Crystals of space group P-31c that contain fluorine and their lattice parameter c and volume per atom

The table lists 13 crystals of space group P-31c that contain fluorine together with their lattice parameter c and volume per atom, as calculated with PBE+U in VASP.

```
crystal,c (Å),volume per atom (Å³)
LiInNiF6,9.045,11.8
CaNiAgF6,9.739,14.3
SrNiAgF6,10.347,15.6
NaMgFeF6,8.963,12.1
CaFeAgF6,9.606,14.9
LiCdFeF6,9.731,12.7
BaLiVF6,11.208,15.6
SrFePdF6,10.167,16.2
MgNiAgF6,9.033,12.3
SrLiCrF6,10.531,14.0
CaFeHgF6,9.473,15.6
LiCrPtF6,9.431,12.3
NaMgVF6,8.966,12.2
```

The lattice parameter c ranges from 8.963 Å for NaMgFeF6 up to 11.208 Å for BaLiVF6. On the whole, the volume per atom follows the lattice parameter c upward, although some crystals may not fit the trend.

SrLiCrF6 and CaFeHgF6 go against this. The lattice parameter c of SrLiCrF6 is larger (10.531 Å versus 9.473 Å), but its volume per atom, 14.0 Å³, is smaller than the 15.6 Å³ of CaFeHgF6. The lattice parameter c barely separates CaFeHgF6 from LiCrPtF6, at 9.473 Å and 9.431 Å, while the volume per atom does, at 15.6 Å³ and 12.3 Å³. Averaged over the 3 crystals that contain magnesium, the lattice parameter c is 8.987 Å. The other crystals average 9.928 Å. For MgNiAgF6 9.033 Å, CaNiAgF6 9.739 Å, SrNiAgF6 10.347 Å, with one element swapped for the next one down the group, the lattice parameter c increases step by step.